### Computed minimum direct gap and electron affinity for films with (11-20) faces

What follows are the calculated minimum direct gap and electron affinity of 17 films with (11-20) faces. The method was vdW-DF-cx, and the program was SIESTA. Before these calculations, the structures had already been relaxed with PBE.

| crystal | crystal structure | film | minimum direct gap (eV) | electron affinity (eV) |
|---|---|---|---|---|
| Al3Ga2N5(11-20) | – | 8 Å, Ga at the surface | 2.358 | 3.6 |
| ZnSiN2(11-20) | R3m | 9.2 Å | 1.204 | 4.1 |
| AlN(11-20) | wurtzite | 7.8 Å | 2.747 | 3.0 |
| Ga2InAs3(11-20) | P3m1 | 8.3 Å | 1.056 | 3.9 |
| ZnBe3Te2S2(11-20) | R3m | 7.7 Å | 2.563 | 3.4 |
| CsRbICl(11-20) | R3m | 10.2 Å | 3.791 | 1.1 |
| BaSrO2(11-20) | R-3m | 9.6 Å | 1.726 | 0.4 |
| CdHgSeS(11-20) | P3m1 | 8.6 Å | 1.387 | 4.5 |
| AlBN2(11-20) | P3m1 | 7.1 Å | 2.142 | 2.9 |
| Sc2Al3N5(11-20) | – | 8 Å, Sc at the surface | 2.325 | 1.2 |
| Ga3AsP2(11-20) | P3m1 | 7.9 Å | 1.575 | 3.9 |
| Al3In2N5(11-20) | – | 8 Å, In at the surface | 1.105 | 4.0 |
| InCuO2(11-20) | R-3m | 6.7 Å | 0.326 | 4.5 |
| Al4SiC2(11-20) | R-3m | 7.1 Å | 0.565 | 3.8 |
| MgZn2Te3(11-20) | P3m1 | 4.4 Å | 2.840 | 2.7 |
| Zn2CdHgS4(11-20) | P3m1 | 8.0 Å | 1.887 | 4.0 |
| GaInN2(11-20) | R3m | 10.2 Å | 0.695 | 4.6 |

GaInN2(11-20) has the largest electron affinity in the table. The smallest belongs to BaSrO2(11-20). In most cases, the crystals with the larger minimum direct gap show the smaller electron affinity. AlN(11-20) and BaSrO2(11-20) go against this tendency. AlN(11-20) has the larger minimum direct gap, 2.747 eV against 1.726 eV. Yet its electron affinity is larger, 3.0 eV against 0.4 eV. One more pair runs against the pattern, CdHgSeS(11-20) and Al4SiC2(11-20). Of the two, CdHgSeS(11-20) has the larger minimum direct gap, 1.387 eV against 0.565 eV. Its electron affinity is still larger, at 4.5 eV compared with 3.8 eV for Al4SiC2(11-20). Take Al3Ga2N5(11-20) and Sc2Al3N5(11-20). Their minimum direct gap is almost equal, at 2.358 eV and 2.325 eV. Yet the electron affinity is 3.6 eV for one and 1.2 eV for the other. Split the table in two. The 4 crystals that contain indium average 4.2 eV in electron affinity, and the remaining ones average 3.0 eV.